We use VASP with r2SCAN+rVV10 to calculate the maximum atomic spin moments of 19 crystals of three elements. The table shows the results. Before these calculations, we relax the crystal structures with PBE. The formula of each crystal fixes its mean atomic mass, so this column is not a result of the calculations.

| crystal | max. spin moment of an atom (μB) | mean atomic mass (u) |
|---|---|---|
| Cu2PdRh3 (P-62m) | 0.8 | 90.37 |
| SrFe4Sb12 (Im-3) | 0.9 | 104.24 |
| TiAlO3 (R3c) | 0.9 | 24.57 |
| ZnNi2O4 (spinel) | 1.0 | 35.25 |
| Rb4MoS4 (P-43m) | 1.5 | 62.90 |
| MoSn3S8 (R-3m) | 1.6 | 59.05 |
| Na2Ti3Cl8 (R-3m) | 1.7 | 36.40 |
| KCo2Hg9 (P6/mmm) | 1.8 | 163.52 |
| TaCrN2 (P-6) | 1.9 | 65.24 |
| Nb2CrN3 (Immm) | 2.8 | 46.64 |
| La2MnAl8 (P4/mmm) | 2.9 | 49.87 |
| ScMnCo (Amm2) | 2.9 | 52.94 |
| Ta2CrN3 (Immm) | 2.9 | 75.99 |
| Fe8Co7Ni (P4/mmm) | 3.1 | 57.37 |
| NbMnO4 (Cmmm) | 3.7 | 35.31 |
| Mn2FePt9 (P4/mmm) | 4.1 | 160.12 |
| YMn2O4 (C2/c) | 4.5 | 37.54 |
| YbMnO2 (R-3m) | 4.5 | 65.00 |
| CaMnO2 (R-3m) | 4.5 | 31.75 |

Sorting the crystals by mean atomic mass does not bring the maximum atomic spin moment into any clear order. The mean atomic mass is almost the same for ZnNi2O4 (35.25 u) and NbMnO4 (35.31 u). Their maximum atomic spin moments, 1.0 μB and 3.7 μB, are clearly different. Taking the 7 crystals that contain manganese as one group, we obtain a mean maximum atomic spin moment of 3.9 μB. The other crystals give 1.7 μB.